Calculated densities of states near the Fermi level of crystals that contain platinum

The table summarizes PBEsol results from GPAW for the densities of states near the Fermi level of 17 crystals that contain platinum. The structures used here come from a prior relaxation with PBE. Only the mean atomic mass is not computed here. It is fixed by the formula of each crystal.

\begin{tabular}{lrr}
\hline
crystal & mean atomic mass (u) & DOS within 0.2 eV of the Fermi level (states/eV per atom) \\
\hline
Pt4SiGe (P-6m2) & 147 & 0.45 \\
MnGaNiPt (F-43m) & 95 & 0.62 \\
Fe5Pt2Ru (Cmmm) & 96 & 1.39 \\
MnPdPt2 (P4mm) & 138 & 1.17 \\
Al2PtRh (P4/mmm) & 88 & 0.41 \\
Pd3PtSi4 (P4mm) & 78 & 0.22 \\
Pt4SiGe3 (Pm) & 128 & 0.46 \\
PtGe2 (Pnnm) & 113 & 0.37 \\
PtIrSiGe (Pmn2\_1) & 122 & 0.15 \\
ZnPt6Sn (P4/mmm) & 169 & 0.74 \\
Ga2Hg3Pt3 (Pm) & 166 & 0.37 \\
Al5NiPt4 (P3m1) & 97 & 0.41 \\
CoPt3Si4 (I4mm) & 95 & 0.19 \\
Co2PdPtGe4 (Pm) & 89 & 0.33 \\
Al4CuPt (P4/mmm) & 61 & 0.36 \\
Ti6PdPt (P4/mmm) & 74 & 1.74 \\
MnFePt2 (I-4m2) & 125 & 0.72 \\
\hline
\end{tabular}

Among these crystals, Ti6PdPt has the highest density of states near the Fermi level at 1.74 states/eV per atom, while PtIrSiGe has the lowest at 0.15 states/eV per atom. For these crystals, the mean atomic mass and the density of states near the Fermi level appear to vary independently of each other. On average, the density of states near the Fermi level comes to 0.29 states/eV per atom for the 5 crystals that contain silicon and to 0.72 states/eV per atom for the others.